Minimum direct gap, electron affinity and ionisation energy of films with (0001) faces

Listed below are minimum direct gap, electron affinity and ionisation energy for 13 films with (0001) faces. None of the values is measured, since all come from PBE+D3(BJ) calculations in GPAW. Before these calculations, all structures had been relaxed with PBEsol.

| crystal | crystal structure | film | minimum direct gap (eV) | electron affinity (eV) | ionisation energy (eV) |
|---|---|---|---|---|---|
| Te(0001) | P3_221 | 6.0 Å | 0.97 | 4.9 | 5.4 |
| Si2SO3(0001) | – | 7 Å, S at the surface | 2.93 | 4.2 | 7.1 |
| Si15Sb2N18(0001) | – | 7 Å, Sb at the surface | 1.57 | 3.7 | 5.2 |
| Al2O3(0001) | R-3c | 6.5 Å | 5.15 | 1.9 | 7.0 |
| SiO2(0001) | – | 7 Å, O at the surface | 3.73 | 4.8 | 8.5 |
| CO2(0001) | – | 8 Å, O at the surface | 5.55 | 3.4 | 8.8 |
| Si15P2N18(0001) | – | 7 Å, P at the surface | 1.78 | 4.3 | 5.8 |
| Si3N4(0001) | – | 7 Å, N at the surface | 1.95 | 3.8 | 5.8 |
| C5S2O8(0001) | – | 8 Å, S at the surface | 2.59 | 3.3 | 5.8 |
| Si2SeO3(0001) | – | 7 Å, Se at the surface | 2.40 | 4.0 | 6.4 |
| GeO2(0001) | P3_121 | 7.6 Å | 2.89 | 5.2 | 8.0 |
| Si15As2N18(0001) | – | 7 Å, As at the surface | 1.30 | 4.1 | 5.3 |
| Se2C5O8(0001) | – | 8 Å, Se at the surface | 1.83 | 3.2 | 4.7 |

CO2(0001) shows the highest ionisation energy in the table, with 8.8 eV. Se2C5O8(0001) lies at the other end, with 4.7 eV. In most cases, a higher ionisation energy goes with a larger minimum direct gap.

The trend does not hold for Te(0001) relative to Se2C5O8(0001). The ionisation energy is higher for Te(0001) (5.4 eV) than for Se2C5O8(0001) (4.7 eV). The minimum direct gap of Te(0001) (0.97 eV) is nonetheless smaller than that of Se2C5O8(0001) (1.83 eV). A similar ionisation energy does not imply a similar minimum direct gap. Si2SO3(0001) and Al2O3(0001) have ionisation energies of 7.1 eV and 7.0 eV but minimum direct gaps of 2.93 eV and 5.15 eV.